### Bulk modulus and lattice parameter a of crystals of space group P4/nmm that contain tellurium: calculated values

Using VASP 6.6.1 and PBE+D3(BJ), we determined the bulk modulus and lattice parameter a of 6 crystals of space group P4/nmm that contain tellurium. The table summarizes these results.

```
crystal   bulk modulus (GPa)   a (Å)
LaBiTe2O                55.5  4.2662
Bi2Te2O                 55.4  4.1972
ZrSnTe                  91.9  4.0498
ZrGeTe                  98.3  3.8466
SiSnTe                  50.5  3.7161
HfSiTe                  58.4  3.6477
```

The extremes of the lattice parameter a were 4.2662 Å for LaBiTe2O and 3.6477 Å for HfSiTe. The bulk modulus and the lattice parameter a did not follow each other in any evident way.